**Gap between filled and empty levels and maximum atomic spin moment in a set of point defects in crystals that contain arsenic**

The gap between filled and empty levels and maximum atomic spin moment shown here for 7 point defects in crystals that contain arsenic were obtained by calculation, with WC as the method and SIESTA as the program. The crystal structures were relaxed beforehand with r2SCAN.

| crystal | crystal structure | defect | gap between filled and empty levels (eV) | max. spin moment of an atom (μB) |
|---|---|---|---|---|
| Al4AsP3 | Pm | Al-on-P antisite (site 1 of 3), cell of 32 atoms | 0.06 | 0.58 |
| Al4SbAs3 | Pmm2 | Sb interstitial, cell of 33 atoms | 0.00 | 0.34 |
| Ga3AsN2 | Cmc2_1 | Ga vacancy (3-fold site), cell of 35 atoms | 0.14 | 0.35 |
| Al2GaBAs4 | Cm | Al vacancy (site 2 of 2), cell of 31 atoms | 0.00 | 0.41 |
| Al2AsP | P-4m2 | As vacancy, cell of 31 atoms | 0.00 | 0.13 |
| BiAsO4 | P2_1/c | H interstitial, cell of 25 atoms | 0.59 | 0.30 |
| ScAsO4 | I4_1/amd | H interstitial, cell of 37 atoms | 0.51 | 0.33 |

The 4 crystals that contain aluminium have a mean gap between filled and empty levels of 0.01 eV, the others one of 0.41 eV. Between the gap between filled and empty levels and the maximum atomic spin moment there is no clear relation in this table.